The table lists the surface energy and mean nearest-neighbour distance of 10 films that contain niobium, as calculated with PET-MAD-S 1.6 in UPET 0.3.1.

| crystal | crystal structure | film | surface energy (J/m²) | mean nearest-neighbour distance (Å) |
|---|---|---|---|---|
| NbW(010) | Cmmm | 11.3 Å | 2.8 | 2.739 |
| NbAl12(001) | Im-3 | 7.6 Å | 1.2 | 2.715 |
| NaNbSeS(11-20) | P-6m2 | 5.1 Å | 1.0 | 2.554 |
| Nb2Se3(010) | P2_1/m | 3.4 Å | 0.6 | 2.501 |
| TiNbSi4(100) | Pmma | 7.1 Å | 1.8 | 2.472 |
| NbNi2Ge(100) | Pmmn | 6.0 Å | 2.2 | 2.428 |
| TaNb2CN2(010) | Immm | 8.8 Å | 1.2 | 2.148 |
| HfNbN2(010) | C2/m | 6.1 Å | 2.8 | 2.114 |
| NbMoN2(11-20) | P-6m2 | 4.3 Å | 2.7 | 2.082 |
| TiNbN2(11-20) | P3m1 | 4.8 Å | 1.6 | 1.959 |

The largest mean nearest-neighbour distance in the table is found for NbW(010) (2.739 Å), the smallest for TiNbN2(11-20) (1.959 Å). No clear relation between the surface energy and the mean nearest-neighbour distance is seen in this table.